# Calculated maximum atomic spin moment and density of states near the Fermi level for crystals that contain cobalt

The table below lists the maximum atomic spin moment and density of states near the Fermi level of 17 crystals that contain cobalt, all calculated with PBE in SIESTA. The crystal structures were relaxed beforehand with a different method, PBEsol.

```json
[
  {"crystal": "Nb3Co3SiGe2 (P-6)", "max. spin moment of an atom (μB)": 0.200, "DOS within 0.2 eV of the Fermi level (states/eV per atom)": 0.86},
  {"crystal": "Hf3Co3SiGe2 (P-6)", "max. spin moment of an atom (μB)": 0.226, "DOS within 0.2 eV of the Fermi level (states/eV per atom)": 0.62},
  {"crystal": "Zr3Co3SiGe2 (P-6)", "max. spin moment of an atom (μB)": 0.246, "DOS within 0.2 eV of the Fermi level (states/eV per atom)": 0.68},
  {"crystal": "CoNiB (Ima2)", "max. spin moment of an atom (μB)": 0.458, "DOS within 0.2 eV of the Fermi level (states/eV per atom)": 1.03},
  {"crystal": "CoRu3 (Pmm2)", "max. spin moment of an atom (μB)": 0.505, "DOS within 0.2 eV of the Fermi level (states/eV per atom)": 1.00},
  {"crystal": "TiCo3 (Cu3Au type)", "max. spin moment of an atom (μB)": 0.904, "DOS within 0.2 eV of the Fermi level (states/eV per atom)": 1.27},
  {"crystal": "CoRhRu (I4mm)", "max. spin moment of an atom (μB)": 0.908, "DOS within 0.2 eV of the Fermi level (states/eV per atom)": 1.28},
  {"crystal": "Co3NiCu (R3m)", "max. spin moment of an atom (μB)": 1.619, "DOS within 0.2 eV of the Fermi level (states/eV per atom)": 0.90},
  {"crystal": "Co2Ni5Pt (P4/mmm)", "max. spin moment of an atom (μB)": 1.746, "DOS within 0.2 eV of the Fermi level (states/eV per atom)": 1.43},
  {"crystal": "Fe2Co2BC (Pm)", "max. spin moment of an atom (μB)": 1.764, "DOS within 0.2 eV of the Fermi level (states/eV per atom)": 0.82},
  {"crystal": "Co2NiPd (Pmmm)", "max. spin moment of an atom (μB)": 1.768, "DOS within 0.2 eV of the Fermi level (states/eV per atom)": 1.15},
  {"crystal": "Sr2CoCuO6 (P4/mmm)", "max. spin moment of an atom (μB)": 1.900, "DOS within 0.2 eV of the Fermi level (states/eV per atom)": 0.62},
  {"crystal": "Co2Ni3Pd2Pt (Pmm2)", "max. spin moment of an atom (μB)": 1.913, "DOS within 0.2 eV of the Fermi level (states/eV per atom)": 1.42},
  {"crystal": "Ba2VCoO6 (Pmm2)", "max. spin moment of an atom (μB)": 2.314, "DOS within 0.2 eV of the Fermi level (states/eV per atom)": 0.27},
  {"crystal": "FeCoNiPd (Pmmm)", "max. spin moment of an atom (μB)": 2.942, "DOS within 0.2 eV of the Fermi level (states/eV per atom)": 0.73},
  {"crystal": "Fe2CoRh (Cmmm)", "max. spin moment of an atom (μB)": 2.942, "DOS within 0.2 eV of the Fermi level (states/eV per atom)": 0.87},
  {"crystal": "Fe2CoPt2Ir3 (Pmm2)", "max. spin moment of an atom (μB)": 3.012, "DOS within 0.2 eV of the Fermi level (states/eV per atom)": 0.97}
]
```

The maximum atomic spin moment and the density of states near the Fermi level don't appear to be related in any obvious way here.